### Lattice parameter a, minimum optical phonon frequency, bulk modulus and Young's modulus computed for a set of crystals of space group Cmmm that contain carbon

Below are calculated lattice parameter a, minimum optical phonon frequency, bulk modulus and Young's modulus for 8 crystals of space group Cmmm that contain carbon. The method throughout is PET-OMAD-S, and the code is UPET.

| crystal | a (Å) | min. optical phonon at Γ (cm⁻¹) | bulk modulus (GPa) | Young's modulus (GPa) |
|---|---|---|---|---|
| Zr4C3O | 6.578 | 170 | 208 | 333.14 |
| Hf4C3O | 6.501 | 125 | 229 | 370.20 |
| Zr3VC4 | 6.420 | 140 | 234 | 400.06 |
| Hf4C3N | 6.480 | 118 | 240 | 412.47 |
| V4C3O | 5.804 | 214 | 269 | 400.29 |
| TaV3C4 | 5.946 | -68 | 286 | 432.16 |
| Ta5WC6 | 4.424 | -66 | 316 | 392.29 |
| TaMo3C4 | 6.160 | -182 | 324 | 358.45 |

Where the lattice parameter a is larger, the bulk modulus is usually lower. For TaMo3C4 and V4C3O the rule breaks down. The lattice parameter a is 6.160 Å for TaMo3C4 and 5.804 Å for V4C3O, while the bulk modulus is 324 GPa for TaMo3C4 and 269 GPa for V4C3O, so the bulk modulus of TaMo3C4 is higher. Of all the entries, Zr4C3O has the largest lattice parameter a, at 6.578 Å, and Ta5WC6 has the smallest, at 4.424 Å.

Phonon frequencies below zero in this table are imaginary frequencies. They mean the structure is not stable in this form, so do not treat it as a finished result.